# Table of degree of spin polarisation near the Fermi level, maximum zone-centre phonon frequency without LO shift and mean nearest-neighbour distance for crystals of the NiAs type

The values in this table are degree of spin polarisation near the Fermi level, maximum zone-centre phonon frequency without LO shift and mean nearest-neighbour distance for 6 crystals of the NiAs type, calculated in VASP 6.6.1 at the PBEsol level.

| crystal | degree of spin polarisation (%) | max. phonon at Γ, no LO shift (cm⁻¹) | mean nearest-neighbour distance (Å) |
|---|---|---|---|
| MnTe | 34 | 175.6 | 2.78 |
| CoAg | 74 | 232.7 | 2.67 |
| CoPt | 65 | 253.7 | 2.61 |
| CoRu | 15 | 258.0 | 2.53 |
| FeAs | 34 | 299.4 | 2.40 |
| FeS | 12 | 358.2 | 2.28 |

If you compare degrees of spin polarisation near the Fermi level and mean nearest-neighbour distances, the crystals with the higher degrees of spin polarisation near the Fermi level mostly also have the larger mean nearest-neighbour distances. CoPt and MnTe are a case where the trend breaks. Although CoPt has the higher degree of spin polarisation near the Fermi level, at 65 % versus 34 %, its mean nearest-neighbour distance is smaller, at 2.61 Å versus 2.78 Å. At the top end of the degree of spin polarisation near the Fermi level column sits CoAg with 74 %. At the bottom end sits FeS with 12 %.